I ran PBE calculations in FLEUR on 18 crystals of space group P4/mmm to get their density of states near the Fermi level and Fermi velocity. The table gives the results. The geometries come from an earlier relaxation with PBEsol. Unlike the other columns, the mean atomic mass needs no calculation, since the formula fixes it.

| crystal | mean atomic mass (u) | DOS within 0.2 eV of the Fermi level (states/eV per atom) | mean Fermi velocity (×10⁵ m/s) |
|---|---|---|---|
| Zr2NiPt | 109 | 1.109 | 4.0 |
| FeNi3 | 58 | 1.189 | 2.7 |
| HfTaC2 | 96 | 0.267 | 8.0 |
| Ta2AlCu | 113 | 0.747 | 3.6 |
| MnGa2Cu | 64 | 0.380 | 5.1 |
| HgRu2Si | 108 | 1.061 | 3.2 |
| Co2CuMo | 69 | 1.111 | 2.6 |
| TiIn | 81 | 0.785 | 3.7 |
| AlSb | 74 | 0.530 | 13.0 |
| TaVRu2 | 109 | 0.955 | 3.5 |
| SrCa | 64 | 1.237 | 2.8 |
| Ti2CoCu | 55 | 1.149 | 2.7 |
| Mn2NiPt | 91 | 0.697 | 4.1 |
| TiGa | 59 | 0.698 | 4.2 |
| ScAlSb2 | 79 | 0.406 | 5.6 |
| TiAl | 37 | 0.886 | 3.8 |
| Hf2CN | 96 | 0.217 | 9.0 |
| CuPbO2 | 76 | 0.323 | 4.8 |

I see the density of states near the Fermi level and the Fermi velocity moving in opposite directions in most cases: a crystal with a higher density of states near the Fermi level usually has a lower Fermi velocity. Zr2NiPt does not fit this: its density of states near the Fermi level is higher than that of Ta2AlCu (1.109 states/eV per atom against 0.747 states/eV per atom), yet its Fermi velocity is higher (4.0 ×10⁵ m/s against 3.6 ×10⁵ m/s). Another case that does not fit is AlSb compared with CuPbO2. The density of states near the Fermi level of AlSb is higher (0.530 states/eV per atom for AlSb, 0.323 states/eV per atom for CuPbO2), while its Fermi velocity is higher (13.0 ×10⁵ m/s for AlSb, 4.8 ×10⁵ m/s for CuPbO2). The highest Fermi velocity here belongs to AlSb, at 13.0 ×10⁵ m/s. At the other end is Co2CuMo, with 2.6 ×10⁵ m/s.